## Crystals that contain sulfur: density and minimum direct gap

The density and minimum direct gap below were calculated for 10 crystals that contain sulfur with PBE+D3(BJ), using CP2K.

```
crystal       structure  density (g/cm³)  minimum direct gap (eV)
Rb2S       antifluorite              2.9                    2.458
Na3SbS4           I-43m              3.0                    1.595
MgInS2I            P2/m              4.1                    1.313
Zn4TeS3              Cm              4.7                    0.840
ZnAg2GeS4           I-4              4.7                    0.930
Sn2SeS3            Imm2              4.7                    0.582
Sn2SeS3              Cm              4.9                    0.997
Cu4SO             P-43m              5.2                    1.119
GaCuTeS      I2_12_12_1              5.4                    0.243
BiSbS3             C2/m              5.9                    0.380
```

BiSbS3 has the highest density in the table, 5.9 g/cm³, and Rb2S the lowest density, 2.9 g/cm³. Minimum direct gap and density mostly run opposite: a larger minimum direct gap usually comes with a lower density. Compare Cu4SO and Zn4TeS3: the minimum direct gap of Cu4SO is larger (1.119 eV against 0.840 eV), but its density is higher (5.2 g/cm³ against 4.7 g/cm³).